For 12 films with (110) faces, the table gives surface energy, mean nearest-neighbour distance, ionisation energy and minimum direct gap as calculated with r2SCAN in VASP 6.6.1.

| crystal | crystal structure | film | surface energy (J/m²) | mean nearest-neighbour distance (Å) | ionisation energy (eV) | minimum direct gap (eV) |
|---|---|---|---|---|---|---|
| AlN(110) | zinc blende | 4.6 Å | 2.6 | 1.816 | 5.32 | 2.70 |
| MgO(110) | rock salt | 8.8 Å | 2.5 | 2.026 | 4.85 | 2.66 |
| ZnO(110) | zinc blende | 9.7 Å | 1.2 | 1.927 | 6.09 | 1.53 |
| AlAs(110) | zinc blende | 14.1 Å | 0.9 | 2.440 | 5.61 | 1.71 |
| PbO2(110) | rutile | 14.1 Å | 0.8 | 2.140 | 7.78 | 0.21 |
| AlInP2(110) | I-42d | 4.0 Å | 0.7 | 2.343 | 6.00 | 2.50 |
| CdS(110) | zinc blende | 12.4 Å | 0.5 | 2.503 | 6.25 | 1.91 |
| InSb(110) | zinc blende | 11.5 Å | 0.4 | 2.827 | 4.74 | 0.88 |
| SrC2(110) | I4/mmm | 8.7 Å | 0.4 | 1.764 | 4.81 | 2.59 |
| CdSe(110) | zinc blende | 11.0 Å | 0.4 | 2.617 | 5.95 | 1.64 |
| SrCl2(110) | fluorite | 17.1 Å | 0.3 | 2.977 | 6.45 | 5.34 |
| RbBr(110) | rock salt | 12.4 Å | 0.2 | 3.400 | 5.67 | 4.42 |

PbO2(110) has the highest ionisation energy, 7.78 eV, and InSb(110) the lowest, 4.74 eV. No clear link between ionisation energy and mean nearest-neighbour distance appears in these data. For InSb(110), ionisation energy 4.74 eV and mean nearest-neighbour distance 2.827 Å, for SrC2(110), 4.81 eV and 1.764 Å: close in ionisation energy, clearly apart in mean nearest-neighbour distance.